## Calculated distance to the site's neighbours and change in volume per atom of boron-doped crystals

The table below covers 8 boron-doped crystals. For each one it gives the distance to the site's neighbours and change in volume per atom as I computed them with r2SCAN+rVV10 in VASP 6.6.1.

```
crystal    crystal structure                                                               defect  mean distance to neighbours (Å)  change in volume (%)
Ge4Se3S                   Pm                                            B-doped, cell of 32 atoms                             2.02                  -0.7
C                       R-3m                                            B-doped, cell of 64 atoms                             1.48                   0.8
Si4SnC                  P3m1  B-doped, −1.6% biaxial strain in the (0001) plane, cell of 24 atoms                             2.14                   0.7
GeSb2Te4                 R3m                                            B-doped, cell of 28 atoms                             2.87                  -0.9
Ge2Sb2Te5              P-3m1                                            B-doped, cell of 36 atoms                             2.20                  -0.2
Zr2HfCN2               P-3m1                                            B-doped, cell of 24 atoms                             2.31                   1.0
Nb2W3C2N3              P-6m2                                            B-doped, cell of 40 atoms                             2.24                   0.4
Si2GeC                  P3m1                                            B-doped, cell of 32 atoms                             2.05                   0.9
```

I can't see any clear relation between the distance to the site's neighbours and the change in volume per atom in this table. I get the largest distance to the site's neighbours for B-doped GeSb2Te4, 2.87 Å, and the smallest distance to the site's neighbours for B-doped C, 1.48 Å. I find almost equal distance to the site's neighbours values for B-doped Ge4Se3S and B-doped Si2GeC, 2.02 Å and 2.05 Å, but a clear gap in the change in volume per atom, -0.7 % against 0.9 %.